### Films that contain silicon: minimum direct gap, ionisation energy and surface energy relative to the bulk and H2

The minimum direct gap, ionisation energy and surface energy relative to the bulk and H2 shown below were computed for 9 films that contain silicon using PBE in Quantum ESPRESSO 7.5.

```
crystal         crystal structure              film  minimum direct gap (eV)  ionisation energy (eV)  surface energy against bulk and H2 (J/m²)
Si7Ge(010)                   Cmm2  14.2 Å, H-capped                     0.70                    4.45                                       0.40
Si2GeSn3(010)                Imm2   4.3 Å, H-capped                     0.60                    4.50                                       0.31
SiGe3(11-20)                 P3m1   8.0 Å, H-capped                     1.61                    4.74                                       0.24
SiGe5(100)                  I-4m2   8.1 Å, H-capped                     1.03                    4.52                                       0.27
Si3Ge(010)                   Imm2  12.9 Å, H-capped                     0.74                    4.49                                       0.18
SiGe(110)             zinc blende   7.9 Å, H-capped                     1.28                    4.63                                       0.19
Si2GeSn(11-20)               P3m1   6.2 Å, H-capped                     2.29                    5.09                                       0.17
SiC(110)              zinc blende   4.6 Å, H-capped                     2.88                    5.26                                      -0.11
SiGe2(100)                  I-4m2   8.0 Å, H-capped                     1.23                    4.57                                       0.23
```

The highest surface energy relative to the bulk and H2 in the table belongs to Si7Ge(010) (0.40 J/m²), and the lowest to SiC(110) (-0.11 J/m²). Crystals with a higher surface energy relative to the bulk and H2 tend to have a smaller minimum direct gap. An example of an exception is provided by SiGe3(11-20) and Si3Ge(010). The surface energy relative to the bulk and H2 is higher for SiGe3(11-20) (0.24 J/m²) than for Si3Ge(010) (0.18 J/m²), but the minimum direct gap is larger for SiGe3(11-20), at 1.61 eV against 0.74 eV.